Band gaps in a set of crystals that contain antimony

For 12 crystals that contain antimony we calculated the band gaps with HSE06, using VASP 6.6.1, and the results are collected in the following table. Before these calculations, the structures were relaxed with a different method, r2SCAN. Note for the mean atomic mass: it comes from the formula alone, not from the calculations.

| crystal | structure | band gap (eV) | mean atomic mass (u) |
|---|---|---|---|
| CdSnSb2 | P-4m2 | 0.0 | 118.7 |
| YPdSb | half-Heusler | 0.5 | 105.7 |
| AlGa2In2Sb5 | C222_1 | 0.7 | 100.5 |
| SiGe5Sb8 | Pm | 0.0 | 97.5 |
| GaSb | rock salt | 0.0 | 95.7 |
| AlGaSbAs | I2_12_12_1 | 1.4 | 73.3 |
| Al4Sb3As | R3m | 1.1 | 68.5 |
| Al3SbAs2 | I-4m2 | 1.8 | 58.8 |
| Cu3SbS4 | P1 | 0.0 | 55.1 |
| TaSbO5 | Cmcm | 2.9 | 54.7 |
| NaCu2SbS4 | I-42m | 1.4 | 50.0 |
| K3SbS4 | I-43m | 3.4 | 45.9 |

As a rule of thumb for this table, the mean atomic mass is lower in crystals whose band gap is larger. The tendency does not hold everywhere. Compare AlGa2In2Sb5 and Cu3SbS4: the band gap is 0.7 eV for AlGa2In2Sb5 and 0.0 eV for Cu3SbS4, while the mean atomic mass is 100.5 u for AlGa2In2Sb5 and 55.1 u for Cu3SbS4, so the mean atomic mass of AlGa2In2Sb5 is higher. We find a further case in YPdSb and GaSb. With 0.5 eV, the band gap of YPdSb is larger than the 0.0 eV of GaSb, yet the mean atomic mass of YPdSb, 105.7 u, is higher than that of GaSb, 95.7 u.